## Computed volume per atom and density for crystals of space group Pm-3m

Calculated with PBE in VASP, the volume per atom and density of 14 crystals of space group Pm-3m are summarized in the following table. The column of mean atomic masses follows from the composition alone and required no calculation.

```
crystal   volume per atom (Å³)  mean atomic mass (u)  density (g/cm³)
Mo2C3                    12.38                    46              6.1
Rh3MoB                   13.53                    83             10.2
Ti3SiN                   13.63                    37              4.5
Tc                       16.23                    97              9.9
Lu4C3                    16.81                   105             10.4
Al3Sn2H3                 17.84                    40              3.7
SiSe4                    22.44                    69              5.1
Sc                       26.21                    45              2.8
Ge3Cl2                   26.33                    58              3.6
SrRh6                    28.20                   101              5.9
BaSc4                    33.36                    63              3.2
Mg6F                     42.38                    24              0.9
Sr2Tl3                   46.31                   158              5.7
Cs3Cl2                   62.97                    94              2.5
```

Lu4C3 shows the highest density in the set, 10.4 g/cm³, and Mg6F the lowest, 0.9 g/cm³. There is a clear tendency for the density to be lower in crystals whose volume per atom is larger. One departure from this trend involves Sr2Tl3 and Sc: although the volume per atom of Sr2Tl3 is larger (46.31 Å³ versus 26.21 Å³), its density, 5.7 g/cm³, is higher than that of Sc, 2.8 g/cm³. Although Sr2Tl3 has the larger volume per atom, it is the denser of the two because its atoms are heavier on average (158 u against 45 u for Sc). Density is the mean atomic mass divided by the volume per atom, so the higher mean mass outweighs the larger volume. The volume per atom hardly distinguishes Rh3MoB (13.53 Å³) from Ti3SiN (13.63 Å³), but the density does, at 10.2 g/cm³ and 4.5 g/cm³.

Slightly larger volumes than measured are usual for PBE, and the densities are accordingly slightly too low.